Table entries give the electronic permittivities for 8 crystals that contain aluminium. These values come from PBE calculations carried out in VASP. Mean atomic masses are taken from the formula of each crystal.

```
crystal	mean atomic mass (u)	electronic relative permittivity
AlBPN (P3m1)	21	7.36
AlInO3 (C2/m)	38	3.70
AlAgO2 (R-3m)	42	5.80
Al4As3F3 (Cm)	39	6.52
Al2BN3 (Cmc2_1)	18	4.73
Sc3AlN4 (P-43m)	27	6.32
Al2GaAs2P (I-4m2)	51	10.29
ScAlN2 (C2/m)	25	8.07
```

No clear trend connects the electronic permittivity with the mean atomic mass here. The electronic permittivity ranges from 3.70 for AlInO3 to 10.29 for Al2GaAs2P.